Elastic constant C33, elastic constant C44 and mean nearest-neighbour distance of crystals that contain palladium

For 18 crystals that contain palladium I computed the elastic constant C33, elastic constant C44 and mean nearest-neighbour distance with PET-OMat-S in UPET, and the results are collected in the table below.

```
crystal       structure  C33 (GPa)  C44 (GPa)  mean nearest-neighbour distance (Å)
Zr2NiPd          P4/mmm      167.8      26.61                               2.8134
In4CuPd          P4/mmm       90.7      21.80                               2.7791
InAu2PdSn          P3m1      113.3      14.09                               2.7749
Fe2Pd5Pt         P4/mmm      205.3      96.69                               2.7437
FePd9             P-6m2      256.5      31.50                               2.7246
ZrHfAl2Pd2        P-62m      138.1      78.57                               2.6905
NiAuPd2            P3m1      246.5      39.88                               2.6604
In3Co3Ni2Pd4       P3m1      194.2      12.86                               2.6013
LiAl2AuPd4         R-3m      159.0      28.68                               2.5862
Ni6PdPt          P4/mmm      267.9     113.39                               2.5721
Al2Ga2PdGe          R3m       92.7      16.84                               2.5633
MnCo2Pd2            R3m      259.2      48.74                               2.5391
Co7Pd3             P3m1      311.9      67.02                               2.5097
Mn5Co4Pd         P4/mmm      295.0     103.32                               2.5011
Co2Ni2Pd           R-3m      334.9      76.13                               2.4778
Co4Pd            I4/mmm      215.9     124.70                               2.4743
Sc2Pd3Ru3C2       P-4m2      298.2      23.55                               2.2276
ZnPdO2             R-3m      469.6      43.32                               1.9690
```

The elastic constant C33 spans from 90.7 GPa for In4CuPd up to 469.6 GPa for ZnPdO2. Crystals with a larger mean nearest-neighbour distance tend to have a lower elastic constant C33, though the trend is not strict. This does not hold for Fe2Pd5Pt and Al2Ga2PdGe: the mean nearest-neighbour distance of Fe2Pd5Pt is larger (2.7437 Å compared with 2.5633 Å), but its elastic constant C33 is higher, 205.3 GPa against 92.7 GPa.